Crystals of three elements: volume per atom, density and formation energy

This table summarises the volume per atom, density and formation energy of 12 crystals of three elements. The values are not measured but were calculated with MACE-MPA-0 in MACE 0.3.16. It should be kept in mind that the mean atomic mass is determined by the formula, not by the calculations.

<table>
<tr><th>crystal</th><th>structure</th><th>volume per atom (Å³)</th><th>density (g/cm³)</th><th>mean atomic mass (u)</th><th>formation energy (eV/atom)</th></tr>
<tr><td>Co2AgSn</td><td>F-43m</td><td>15.127</td><td>9.45</td><td>86</td><td>0.3231</td></tr>
<tr><td>AlCuSe2</td><td>I-42d</td><td>22.277</td><td>4.63</td><td>62</td><td>-0.6382</td></tr>
<tr><td>MgTi2O5</td><td>Cmc2_1</td><td>11.718</td><td>3.54</td><td>25</td><td>-3.1402</td></tr>
<tr><td>TaVCo6</td><td>Cmme</td><td>11.762</td><td>10.33</td><td>73</td><td>-0.1193</td></tr>
<tr><td>GaIn3O6</td><td>R-3</td><td>12.386</td><td>6.84</td><td>51</td><td>-1.7629</td></tr>
<tr><td>NaAuCl2</td><td>P3m1</td><td>28.846</td><td>4.19</td><td>73</td><td>-0.9200</td></tr>
<tr><td>Mg2SO</td><td>I-42d</td><td>17.527</td><td>2.29</td><td>24</td><td>-1.9172</td></tr>
<tr><td>Sc3Ga2N5</td><td>R-3m</td><td>10.757</td><td>5.32</td><td>34</td><td>-1.1626</td></tr>
<tr><td>Ta3NbC2</td><td>P2_1/m</td><td>13.887</td><td>13.15</td><td>110</td><td>-0.6113</td></tr>
<tr><td>Ti3BeGa2</td><td>P-3m1</td><td>14.743</td><td>5.48</td><td>49</td><td>-0.2693</td></tr>
<tr><td>ZrNbMo2</td><td>Heusler</td><td>17.897</td><td>8.72</td><td>94</td><td>-0.0085</td></tr>
<tr><td>AlAgSe2</td><td>Amm2</td><td>25.390</td><td>4.79</td><td>73</td><td>-0.4920</td></tr>
</table>

In general, the formation energy increases with the mean atomic mass, although the correspondence is not strict. NaAuCl2 departs from this tendency. Its mean atomic mass is higher than that of Ti3BeGa2 (73 u against 49 u), yet its formation energy is lower (-0.9200 eV/atom against -0.2693 eV/atom).